### Calculated values of change in volume per atom and distance to the site's neighbours for point defects in crystals that contain germanium

We calculated the change in volume per atom and distance to the site's neighbours of 10 point defects in crystals that contain germanium with PBEsol, using VASP 6.6.1, and collect the results in the table below.

```
crystal     crystal structure                      defect  change in volume (%)  mean distance to neighbours (Å)
Ge3Sn2                     Cm                    12.5% In                -0.525                            2.740
ZrGe3O8                  Immm  Bi-doped, cell of 24 atoms                 6.628                            2.158
Ge2SnSe2S                P3m1  Bi-doped, cell of 24 atoms                 2.741                            2.936
Pd2SiGe                Pmn2_1                      25% In                 2.139                            2.756
Si5GeN8                   I-4  Ce-doped, cell of 28 atoms                 6.003                            2.195
MgTiAu2Ge2                R3m   P-doped, cell of 24 atoms                -0.016                            2.888
Zr3GeO8                 I-42m   P-doped, cell of 24 atoms                 8.426                            2.525
Ge3Sn                     R3m                     8.33% P                -0.124                            2.490
Si13Ge3                    Cm                     3.85% P                -0.760                            2.347
ZnGeSeC            I2_12_12_1                      25% Li                 0.035                            2.166
```

Across the crystals listed, the change in volume per atom gives no reliable indication of the distance to the site's neighbours.